Crystals that contain cadmium: calculated volume per atom, minimum direct gap and effective hole mass

We collect here the volume per atom, minimum direct gap and effective hole mass of 11 crystals that contain cadmium. Each value was computed with r2SCAN using VASP 6.6.1. The calculations do not establish that all of these crystals can be made. Several exist only as theoretical structures.

```
crystal,structure,volume per atom (Å³),minimum direct gap (eV),hole mass (mₑ)
Cd2PbS3,P-3m1,22.27,1.71,0.5
Zn3CdTe2S2,Cmm2,25.27,1.16,0.3
Na2CdSe2O6,R-3m,14.63,4.44,4.6
Zn2Cd4Se5S,P3m1,26.22,1.16,0.3
SrCaCd4As4,C2/m,25.12,0.68,0.1
ZnCd7Se8,P3m1,28.14,1.09,0.3
CdSnTeSe,Ima2,29.34,0.52,0.3
Cd4TeSe2S,Cm,29.51,0.89,0.3
RbCdP,P4/nmm,27.70,1.00,0.5
ZnCd2Se3,I-4m2,26.72,1.18,0.2
CaBe6CdS8,P-42m,17.56,3.41,1.0
```

At 4.44 eV, the minimum direct gap of Na2CdSe2O6 is the largest in the set. At 0.52 eV, that of CdSnTeSe is the smallest. Crystals with a larger volume per atom tend to have a smaller minimum direct gap. A counterexample is found in ZnCd7Se8 and SrCaCd4As4. With 28.14 Å³ against 25.12 Å³, ZnCd7Se8 has the larger volume per atom. With 1.09 eV against 0.68 eV, its minimum direct gap is still larger than that of SrCaCd4As4.